For 11 crystals that contain oxygen, the table gives the net spin moment per atom and band gap on the k-point mesh that r2SCAN calculations in VASP yield. Before these calculations, the crystal structures were relaxed with PBE+U. Zero stands for any gap under 0.1 eV.

```
crystal      structure  net moment per atom (μB)  gap on the k-point mesh (eV)
RbK2VO4            P-1                      0.00                          4.04
Na2NiC2O6          R-3                      0.00                          2.85
MgMnO2        I4_1/amd                      0.00                          2.05
LaCrSeO6         P-31c                      0.33                          1.74
Ta2Mn2Co2O9      P-3c1                      1.07                          1.45
MgFeBO4           Pnma                      0.00                          1.23
Mn2Ga2O5          Ima2                      0.00                          1.00
AlGaCo2O5     P6_3/mmc                      0.00                          0.87
Nb2V2Zn2O9       P-3c1                      0.00                          0.65
LaMn2O4           C2/c                      0.00                          0.59
K2Fe2Si2O7       P-31m                      0.61                          0.18
```

The smallest band gap on the k-point mesh belongs to K2Fe2Si2O7 (0.18 eV), the largest band gap on the k-point mesh to RbK2VO4 (4.04 eV). Across the table, the band gap on the k-point mesh and the net spin moment per atom vary without any evident connection.